The table lists ionisation energy and band gap for 7 films with (110) faces. All values were calculated with HSE06 in VASP. All crystal structures had been relaxed with PBE before these calculations.

| crystal | crystal structure | film | ionisation energy (eV) | band gap (eV) |
|---|---|---|---|---|
| K6BrCl5(110) | P2/m | 3.9 Å | 6.474 | 4.88 |
| MgTe(110) | zinc blende | 20.7 Å | 6.386 | 3.19 |
| Li2S(110) | antifluorite | 6.1 Å | 6.055 | 4.15 |
| CsI(110) | CsCl type | 6.6 Å | 5.707 | 4.32 |
| MgZnO2(110) | P4/mmm | 6.4 Å | 5.576 | 2.69 |
| BaS(110) | rock salt | 13.7 Å | 4.445 | 2.80 |
| ScAlN2(110) | P4/mmm | 8.7 Å | 4.302 | 2.46 |

The highest ionisation energy belongs to K6BrCl5(110) (6.474 eV), and the lowest ionisation energy to ScAlN2(110) (4.302 eV). Ionisation energy and band gap go together, as a rule. A higher ionisation energy mostly comes with a larger band gap. Exceptions exist. Take MgTe(110): its ionisation energy, 6.386 eV, is higher than that of CsI(110), 5.707 eV. Yet its band gap, 3.19 eV, is smaller than that of CsI(110), 4.32 eV.